# Computed values of volume per atom and formation energy: crystals that contain niobium

This table contains calculated volume per atom and formation energy for 9 crystals that contain niobium. Method: PET-OMAD-S. Program: UPET. Mean atomic mass: obtained from the formula, not computed.

```
crystal           volume per atom (Å³)  mean atomic mass (u)  formation energy (eV/atom)
ScNb3Re2 (Imm2)                   17.7                 116.0                      -0.080
Ta3NbSe6 (Pm)                     19.4                 111.0                      -0.827
TiTaNbRu3 (Pmm2)                  15.0                 104.2                      -0.411
NbW2CN2 (Amm2)                    10.4                  83.4                      -0.524
NbPbC2 (P-3m1)                    16.7                  81.0                       0.770
Ta3Nb3PN5 (C2)                    11.5                  76.9                      -1.097
Ta2Nb2VN5 (Imm2)                  10.2                  66.9                      -1.163
Nb2CS (P6_3/mmc)                  13.4                  57.5                      -0.933
TaNb4VN6 (Amm2)                   10.1                  57.3                      -1.305
```

A higher formation energy mostly goes with a larger volume per atom in this set. The tendency does not hold in every case. Compare TiTaNbRu3 and Ta3NbSe6: the former has the higher formation energy (-0.411 eV/atom against -0.827 eV/atom), but its volume per atom is smaller (15.0 Å³ against 19.4 Å³). The comparison of NbW2CN2 with Nb2CS is also not in line with the tendency: NbW2CN2 has the higher formation energy of the two (-0.524 eV/atom for NbW2CN2, -0.933 eV/atom for Nb2CS), and nevertheless its volume per atom is smaller (10.4 Å³ for NbW2CN2, 13.4 Å³ for Nb2CS). Mean formation energy: -0.961 eV/atom for the 5 crystals that contain tantalum, -0.192 eV/atom for the rest. Calculations of this kind do not show whether all of these crystals can be made. Some exist only on paper.